Here we look at 10 crystals that contain sodium. Their band gaps were calculated with HSE06@PBE in GPAW 26.7.0 and are given in the table. The crystal structures had been relaxed with PBEsol before these calculations. Unlike the other columns, the mean atomic mass is not calculated here but taken from the formula.

| crystal | structure | band gap (eV) | mean atomic mass (u) |
|---|---|---|---|
| Na4BN2Cl | P4/mmm | 2.039 | 21 |
| NaLiGa2Te4 | I-4 | 2.376 | 85 |
| BaNa2SnO4 | C2/m | 3.236 | 46 |
| Na5LiS3 | Imm2 | 3.644 | 24 |
| Na3SbO3 | I-43m | 4.076 | 34 |
| NaTaO3 | Pnma | 4.514 | 50 |
| NaBr | Cmcm | 4.825 | 51 |
| Na2ClF | R-3m | 5.632 | 25 |
| NaLiTaNbO6 | C2 | 5.928 | 40 |
| NaTlGeF6 | F-43m | 6.512 | 46 |

NaTlGeF6 has the largest band gap here, 6.512 eV, while Na4BN2Cl has the smallest band gap, 2.039 eV. We see no clear link between the mean atomic mass and the band gap among these crystals. A calculation of this type does not establish that a crystal can be made, and some of the crystals considered here exist only on paper.